# Volume per atom and density of states near the Fermi level computed for crystals that contain iridium

Table 1 gives calculated values of volume per atom and density of states near the Fermi level for 6 crystals that contain iridium. The calculations used r2SCAN+D3(BJ) and were run in the unnamed code.

```
crystal          volume per atom (Å³)  DOS within 0.2 eV of the Fermi level (states/eV per atom)
IrO2 (fluorite)                 9.815                                                       0.46
IrO2 (P4_2/mnm)                10.546                                                       0.47
IrO2 (rutile)                  10.546                                                       0.47
IrO2 (I4_1/amd)                11.974                                                       0.57
CuIr (R-3m)                    12.905                                                       1.06
CuIr (C2/m)                    13.479                                                       1.20
```

Of the crystals listed, CuIr (C2/m) has the largest volume per atom, at 13.479 Å³. The smallest volume per atom belongs to IrO2 (fluorite), at 9.815 Å³.